# Calculated formation energy, minimum optical phonon frequency, elastic constant C11 and elastic constant C12 for crystals of two elements

Calculations with SevenNet-0 in SevenNet provide the formation energy, minimum optical phonon frequency, elastic constant C11 and elastic constant C12 of the 11 crystals of two elements compiled below.

\begin{tabular}{lrrrrr}
\hline
crystal & structure & formation energy (eV/atom) & min. optical phonon at Γ (cm⁻¹) & C11 (GPa) & C12 (GPa) \\
\hline
KPb2 & cubic Laves & -0.20 & -27 & 30.92 & 16.5 \\
CoPt7 & Fm-3m & -0.02 & 42 & 269.70 & 218.5 \\
Hf2Co & I4/mcm & -0.34 & 51 & 147.06 & 123.8 \\
In2Co & I4/mmm & 0.12 & 55 & 115.44 & 70.0 \\
Fe3Pt & Cu3Au type & -0.15 & 78 & 164.21 & 153.0 \\
ZnS & wurtzite & -0.81 & 79 & 114.71 & 53.8 \\
Ta5C6 & P6\_3/mcm & -0.28 & 88 & 391.00 & 190.1 \\
FePt & P4/mmm & -0.23 & 98 & 219.66 & 159.4 \\
ZrO2 & P4\_2/mnm & -3.33 & 100 & 216.44 & 152.1 \\
CoRh & WC type & 0.08 & 110 & 212.77 & 118.4 \\
Y2O3 & P-3m1 & -3.52 & 124 & 230.86 & 137.0 \\
\hline
\end{tabular}

Across the table, elastic constant C12 and elastic constant C11 tend to increase together: crystals with a higher elastic constant C12 mostly have a higher elastic constant C11. Comparing Fe3Pt with Y2O3 gives a counterexample. The elastic constant C12 of Fe3Pt (153.0 GPa) exceeds that of Y2O3 (137.0 GPa), while the elastic constant C11 of Fe3Pt (164.21 GPa) is lower than that of Y2O3 (230.86 GPa). The lowest elastic constant C12 in the table is that of KPb2 (16.5 GPa), and the highest elastic constant C12 is that of CoPt7 (218.5 GPa). The mean elastic constant C12 is 177.0 GPa among the 3 crystals that contain platinum and 107.7 GPa among the remainder. A negative value in the phonon frequency table represents an imaginary frequency and shows that the structure, as given, is not stable.